### Mean nearest-neighbour distance and surface energy of films with (100) faces

For 16 films with (100) faces, the mean nearest-neighbour distance and surface energy below were calculated with SevenNet-l3i5+D3(BJ) using SevenNet 0.13.0.

```
crystal         crystal structure    film  mean nearest-neighbour distance (Å)  surface energy (J/m²)
GeSnO4(100)               P-42_1m   4.7 Å                                 1.81                   0.97
ZrHfO4(100)                  P2_1  10.1 Å                                 2.05                   1.86
YAl2N3(100)                P2_1/m  11.1 Å                                 1.95                   2.97
HfO2(100)                P4_2/nmc  12.4 Å                                 2.05                   1.67
LaClO(100)                 P4/nmm   6.2 Å                                 2.54                   0.90
ScTaO4(100)                 I-4m2   5.9 Å                                 1.94                   1.19
YSc2In2N5(100)               C2/m  14.0 Å                                 2.21                   2.06
GaInAsP(100)               Pmn2_1   6.2 Å                                 2.42                   0.82
YClO(100)                  P4/nmm   7.8 Å                                 2.41                   0.88
CsNa2BO3(100)                Pmmn   5.9 Å                                 1.84                   0.58
YSc2In3N6(100)               C2/m   7.0 Å                                 2.27                   1.35
MgGeO3(100)                  C2/m  21.3 Å                                 1.87                   1.02
GeO2(100)                P4_12_12   5.0 Å                                 1.77                   0.62
ZrTiO4(100)                  Pmma   9.7 Å                                 1.96                   1.03
Na3Ag2Cl5(100)               C2/m   5.7 Å                                 2.52                   0.57
Al2O3(100)                   Pbcn  14.2 Å                                 1.85                   1.80
```

Knowing the mean nearest-neighbour distance says little here about the surface energy. LaClO(100) has the largest mean nearest-neighbour distance in the table (2.54 Å), GeO2(100) the smallest mean nearest-neighbour distance (1.77 Å). The mean nearest-neighbour distance of YAl2N3(100) (1.95 Å) nearly matches that of ScTaO4(100) (1.94 Å), while the surface energy differs clearly, 2.97 J/m² against 1.19 J/m².